Runs with PET-MAD-S 1.6 in UPET give the volume per atom and formation energy of 9 crystals that contain niobium shown below.

| crystal | structure | volume per atom (Å³) | formation energy (eV/atom) |
|---|---|---|---|
| HfNb2N3 | C2/m | 11.069 | -1.4256 |
| Nb3W2 | Fmmm | 17.264 | -0.0214 |
| Nb2W | Fmmm | 17.404 | -0.0356 |
| Zr2HfTiNb2N6 | Amm2 | 11.248 | -1.6782 |
| Nb2W2Mo | C2/m | 16.691 | -0.0406 |
| ZrTiNb2N4 | C2/m | 10.863 | -1.5730 |
| TaNb | P4/mmm | 18.188 | -0.0006 |
| NbSi4C5 | P3m1 | 11.093 | -0.1865 |
| Zr3Nb3C2N4 | P4mm | 11.745 | -1.3950 |

Of all entries, ZrTiNb2N4 shows the smallest volume per atom, 10.863 Å³, and TaNb the largest volume per atom, 18.188 Å³. Crystals with a larger volume per atom tend to have a higher formation energy as well. Not every pair follows the rule. The volume per atom of Zr2HfTiNb2N6 is larger than that of HfNb2N3, 11.248 Å³ against 11.069 Å³, yet its formation energy, -1.6782 eV/atom, is lower than that of HfNb2N3, -1.4256 eV/atom. Splitting the table gives a mean volume per atom of 11.231 Å³ for the 4 crystals that contain nitrogen and 16.128 Å³ for the rest.